For 8 crystals that contain iron, the net spin moments per atom given below were obtained from PBE calculations carried out in CP2K. The calculations were performed on structures relaxed beforehand with LDA. The mean atomic mass listed in the table is obtained from the formula and does not depend on the calculations.

| crystal | structure | mean atomic mass (u) | net moment per atom (μB) |
|---|---|---|---|
| Fe3CoNiPt | P3m1 | 80.04 | 1.739 |
| HfGa6Fe6 | Immm | 71.68 | 0.799 |
| Ba3Fe2O6 | I4/mmm | 56.33 | 0.787 |
| LuFeNiB2C | I-4m2 | 53.86 | 0.163 |
| Fe2SeO | I-4m2 | 51.66 | 1.492 |
| SrFe2PbO6 | P4/mmm | 50.25 | 0.698 |
| Sr3Fe2O6 | I4/mmm | 42.78 | 0.728 |
| LiFeS2 | P-3m1 | 31.73 | 0.000 |

Mean atomic mass and net spin moment per atom are positively correlated in this set: crystals whose mean atomic mass is higher mostly have a larger net spin moment per atom. This does not apply to every pair. Ba3Fe2O6 has a higher mean atomic mass than Fe2SeO (56.33 u and 51.66 u) and nevertheless a smaller net spin moment per atom (0.787 μB and 1.492 μB). Likewise, LuFeNiB2C combines a higher mean atomic mass than Sr3Fe2O6 (53.86 u versus 42.78 u) with a smaller net spin moment per atom (0.163 μB versus 0.728 μB). Among these crystals, Fe3CoNiPt has the largest net spin moment per atom (1.739 μB) and LiFeS2 the smallest net spin moment per atom (0.000 μB). Not all of these crystals are necessarily makeable, and calculations of this kind do not decide the matter. Some exist only on paper.